### Calculated density and volume per atom of crystals of space group Fmmm that contain gallium

Listed are 11 crystals of space group Fmmm that contain gallium together with their density and volume per atom. The numbers come from calculations with PBEsol, run in VASP. The mean atomic mass in the table is taken from the formula, not from the calculations.

```
crystal	density (g/cm³)	volume per atom (Å³)	mean atomic mass (u)
RbGaTeSe	4.937	30.4	90.4
GaTlTeSe	7.226	27.6	120.2
GaInTeSe	6.065	26.8	97.8
GaTlSeS	6.625	24.1	96.3
GaIn2	7.202	23.0	99.8
SrGa4	5.922	20.6	73.3
MnGa2Hg2	10.036	19.7	119.1
CaGa4	5.402	19.6	63.8
AlGaCu	6.048	14.7	53.4
GaCu5Hg2	11.692	14.0	98.6
Y2Sc4AlGaN8	5.127	11.5	35.4
```

Crystals with a higher density tend to have a higher mean atomic mass as well, though the trend has exceptions. There are exceptions, AlGaCu among them. Its density (6.048 g/cm³) is higher than that of RbGaTeSe (4.937 g/cm³), while its mean atomic mass (53.4 u) is lower than that of RbGaTeSe (90.4 u). Although the atoms of RbGaTeSe are heavier than those of AlGaCu, each takes more room (30.4 Å³ against 14.7 Å³). As density is mean atomic mass divided by volume per atom, this makes RbGaTeSe the less dense one.